The density, lattice parameter a and formation energy of crystals of space group I222

The following table gathers calculated density, lattice parameter a and formation energy for 7 crystals of space group I222. The calculations were performed in VASP at the r2SCAN level. The mean atomic mass is not a result of the calculations but follows directly from the chemical formula. Calculations of this kind do not reveal whether all of these crystals can actually be made, and some of them exist only on paper.

```
crystal,density (g/cm³),a (Å),formation energy (eV/atom),mean atomic mass (u)
Zr6HfMoO16,5.282,5.6567,-3.52,45
ZrHf4GeO12,4.346,6.0053,-3.21,59
CaAu2SiS4,5.230,6.2002,-0.90,74
Au2SiPbS4,6.512,6.2073,-0.47,95
Na4ZnCdS4,2.961,6.2156,-1.12,40
KNaAlGaTe4,4.473,6.9300,-0.83,84
GaInTe2,5.890,6.9904,-0.31,110
```

The lattice parameter a ranges from 5.6567 Å for Zr6HfMoO16 to 6.9904 Å for GaInTe2. The lattice parameter a and the formation energy broadly rise together: where the one is larger, the other is usually higher as well. The tendency does not hold for Na4ZnCdS4 and CaAu2SiS4. Although the lattice parameter a of Na4ZnCdS4 is larger (6.2156 Å as against 6.2002 Å), its formation energy of -1.12 eV/atom is lower than the -0.90 eV/atom of CaAu2SiS4.